Crystals that contain sodium and their Young's modulus and longitudinal speed of sound

The table below gives the Young's modulus and longitudinal speed of sound of 15 crystals that contain sodium. All values come from PBEsol calculations carried out in VASP 6.6.1.

```
crystal                Young's modulus (GPa)  longitudinal speed of sound (km/s)
RbK3Na4Te4 (P-43m)                     14.70                                 2.9
Na3SbS4 (I-43m)                        17.86                                 3.4
K2Na2PCl (Pmn2_1)                      19.76                                 3.7
Na2LiSb (P6_3mc)                       19.97                                 3.3
RbNaBr2 (P4/mmm)                       21.27                                 2.9
Na3AsS4 (P-42_1c)                      22.14                                 3.7
NaIn3Sb2Te2 (P-4m2)                    23.67                                 2.9
NaAlSe2 (I-42d)                        25.25                                 3.5
Rb4KNaAu2O2 (P4/mmm)                   29.20                                 2.8
NaLiSe (half-Heusler)                  33.52                                 4.1
NaAl2AgSe4 (I-4)                       33.97                                 3.9
Na5LiS3 (Imm2)                         38.11                                 5.2
Na6SO5 (P3)                            38.68                                 5.0
NaHfCuN2 (P-4m2)                      100.34                                 4.5
NaLiTa2O6 (R32)                       212.40                                 6.0
```

For the longitudinal speed of sound, NaLiTa2O6 marks the upper end of the table at 6.0 km/s, and Rb4KNaAu2O2 marks the lower end at 2.8 km/s. Crystals with a higher Young's modulus mostly have a higher longitudinal speed of sound as well. Rb4KNaAu2O2 and K2Na2PCl depart from the trend. With a Young's modulus of 29.20 GPa, Rb4KNaAu2O2 exceeds K2Na2PCl (19.76 GPa), yet the longitudinal speed of sound of Rb4KNaAu2O2, 2.8 km/s, is lower than that of K2Na2PCl, 3.7 km/s. The calculations say nothing about whether all of these crystals can be made. Some of them are purely hypothetical.